**Computed band gap and mean nearest-neighbour distance for crystals of three elements**

The band gap and mean nearest-neighbour distance in this table rest on calculations with r2SCAN+D4 in the unnamed code and cover 8 crystals of three elements. The mean atomic mass does not come from the calculations. It follows from the formula.

| crystal | structure | mean atomic mass (u) | band gap (eV) | mean nearest-neighbour distance (Å) |
|---|---|---|---|---|
| CsS2O6 | Fd-3m | 32.6 | 0.00 | 1.868 |
| SrSiO3 | cubic perovskite | 32.7 | 3.87 | 1.976 |
| Al2PN | Pmn2_1 | 24.7 | 0.65 | 2.012 |
| MgIn2O4 | spinel | 45.4 | 2.64 | 2.068 |
| AlB2Sb3 | P-6m2 | 69.0 | 0.00 | 2.241 |
| KAuS | Cmcm | 89.4 | 2.43 | 2.612 |
| RbK5S6 | Amm2 | 39.4 | 1.81 | 2.660 |
| Mg6Se5S | P-62m | 47.7 | 3.26 | 2.673 |

Crystals with a larger mean nearest-neighbour distance tend to have a higher mean atomic mass as well, though not in every case. RbK5S6 runs against this trend. Its mean nearest-neighbour distance is larger than that of AlB2Sb3 (2.660 Å against 2.241 Å), yet its mean atomic mass is lower (39.4 u against 69.0 u). At 2.673 Å, the mean nearest-neighbour distance of Mg6Se5S is the largest in the table. The smallest mean nearest-neighbour distance belongs to CsS2O6, with 1.868 Å.